Ionisation energy, band gap and electron affinity across films that contain oxygen

We calculate the ionisation energy, band gap and electron affinity of 10 films that contain oxygen with HSEsol, running VASP, and collect the results in this table. The calculations start from structures already relaxed with HSE06.

| crystal | crystal structure | film | ionisation energy (eV) | band gap (eV) | electron affinity (eV) |
|---|---|---|---|---|---|
| CaAl2O4(010) | P2_1/m | 7.5 Å | 6.421 | 5.371 | 1.050 |
| ZnMoO4(001) | P2/c | 4.9 Å | 8.987 | 4.869 | 4.118 |
| GaSiO3(10-10) | P-31m | 8.1 Å | 8.239 | 4.496 | 3.742 |
| SiO2(001) | rutile | 9.4 Å | 7.940 | 4.450 | 3.490 |
| ZnAlNO(100) | Pca2_1 | 13.7 Å | 6.254 | 2.963 | 3.291 |
| Ga2O3(010) | Pbcn | 5.0 Å | 7.630 | 2.865 | 4.765 |
| Mg2ZnCdO4(11-20) | P3m1 | 8.3 Å | 6.397 | 2.840 | 3.557 |
| TaNO(100) | P2_1/c | 14.7 Å | 7.647 | 2.656 | 4.990 |
| KTlO(010) | C2/m | 3.6 Å | 4.672 | 2.534 | 2.138 |
| SnO2(101) | rutile | 13.3 Å | 8.354 | 2.248 | 6.106 |

In most cases, a crystal whose ionisation energy is higher also has a larger electron affinity. CaAl2O4(010) and ZnAlNO(100) run against this tendency: CaAl2O4(010) has the higher ionisation energy (6.421 eV against 6.254 eV), yet its electron affinity is smaller (1.050 eV against 3.291 eV). GaSiO3(10-10) and SnO2(101) have nearly the same ionisation energy (8.239 eV and 8.354 eV) but clearly different electron affinities (3.742 eV and 6.106 eV).